## Point defects in crystals that contain lithium: maximum shift of a host atom, density of states near the Fermi level and outward shift of the neighbours

We run the unnamed code with PBEsol on 9 point defects in crystals that contain lithium and report their calculated maximum shift of a host atom, density of states near the Fermi level and outward shift of the neighbours in the table.

```
crystal	crystal structure	defect	max. shift of a host atom (Å)	DOS within 0.4 eV of the Fermi level (states/eV per atom)	mean outward shift of neighbours (Å)
LiCo2	P6_3/mmc	Li-on-Co antisite (site 1 of 2), cell of 36 atoms	0.1	0.971	0.05
LiMg14Zr	Amm2	Mg vacancy (site 1 of 7), cell of 31 atoms	0.1	0.496	-0.03
LiLaIn6	P4/mmm	In vacancy (next to 8 In and 4 La), cell of 31 atoms	0.1	0.480	-0.03
Li2FeCl4	Cmmm	Fe-on-Li antisite, cell of 28 atoms	0.2	0.440	-0.07
Li6ZnAg	R-3m	Ag-on-Zn antisite, cell of 32 atoms	0.0	0.407	0.01
LiMg7	P-6m2	Mg-on-Li antisite, +0.5% biaxial strain in the (0001) plane, cell of 48 atoms	0.0	0.390	0.02
LiZn3CdPt3	P-4m2	Zn vacancy (next to 4 Cd, 4 Pt and 4 Zn), cell of 31 atoms	0.3	0.341	-0.06
LiAlSi	P4/nmm	Li-on-Al antisite, cell of 24 atoms	0.1	0.206	-0.04
Li2Mg2BiAs	Pmm2	Mg vacancy (11-fold site), cell of 35 atoms	0.2	0.179	-0.02
```

The outward shift of the neighbours reaches its maximum for the Li-on-Co antisite in LiCo2 (0.05 Å) and its minimum for the Fe-on-Li antisite in Li2FeCl4 (-0.07 Å). Where the maximum shift of a host atom is larger, the outward shift of the neighbours is usually smaller. One exception involves the Mg vacancy in Li2Mg2BiAs and the Li-on-Al antisite in LiAlSi. The maximum shift of a host atom of the Mg vacancy in Li2Mg2BiAs is larger (0.2 Å against 0.1 Å), but its outward shift of the neighbours is larger (-0.02 Å against -0.04 Å).